The distance to the site's neighbours, change in volume per atom and maximum gap near the Fermi level shown in the table for 9 zinc-doped crystals are not measured but computed, using r2SCAN+D3(BJ) as implemented in the unnamed code.

```
crystal    crystal structure                                                                defect  mean distance to neighbours (Å)  change in volume (%)  max. gap near the Fermi level (eV)
InSe                     R3m                                            Zn-doped, cell of 28 atoms                             2.80                 -3.51                               0.288
Ga4Te3S                   Cm                                            Zn-doped, cell of 32 atoms                             2.56                 -1.33                               0.755
BP                  wurtzite                                            Zn-doped, cell of 72 atoms                             2.17                  1.52                               0.891
YSc2InN4               I-4m2  Zn-doped, −0.75% biaxial strain in the (001) plane, cell of 40 atoms                             2.34                 -0.12                               1.120
Ga3InTeS3               P3m1                                            Zn-doped, cell of 32 atoms                             2.39                 -1.42                               1.164
CdCu2SiS4             Pmn2_1                                            Zn-doped, cell of 32 atoms                             2.36                 -1.58                               1.599
CuBS2                  I-42d                                            Zn-doped, cell of 40 atoms                             2.30                  0.49                               1.813
AlGa3O6                   R3                                            Zn-doped, cell of 40 atoms                             2.05                  0.41                               3.949
YAlO3                    R32                                            Zn-doped, cell of 40 atoms                             2.19                  1.51                               4.709
```

The distance to the site's neighbours ranges from 2.05 Å for Zn-doped AlGa3O6 up to 2.80 Å for Zn-doped InSe, so these two crystals mark the smallest and the largest distance to the site's neighbours in the table. The table suggests that the change in volume per atom runs against the distance to the site's neighbours, so that a larger distance to the site's neighbours generally goes along with a smaller change in volume per atom.

Compare Zn-doped Ga4Te3S with Zn-doped CdCu2SiS4: Zn-doped Ga4Te3S has the larger distance to the site's neighbours, 2.56 Å against 2.36 Å, while its change in volume per atom of -1.33 % is larger than the -1.58 % of Zn-doped CdCu2SiS4. Likewise, Zn-doped YAlO3 has a larger distance to the site's neighbours than Zn-doped AlGa3O6, at 2.19 Å compared with 2.05 Å, and yet the change in volume per atom of Zn-doped YAlO3 (1.51 %) is larger than that of Zn-doped AlGa3O6 (0.41 %). The 3 crystals that contain indium have a mean distance to the site's neighbours of 2.51 Å, compared with 2.27 Å for the remaining ones.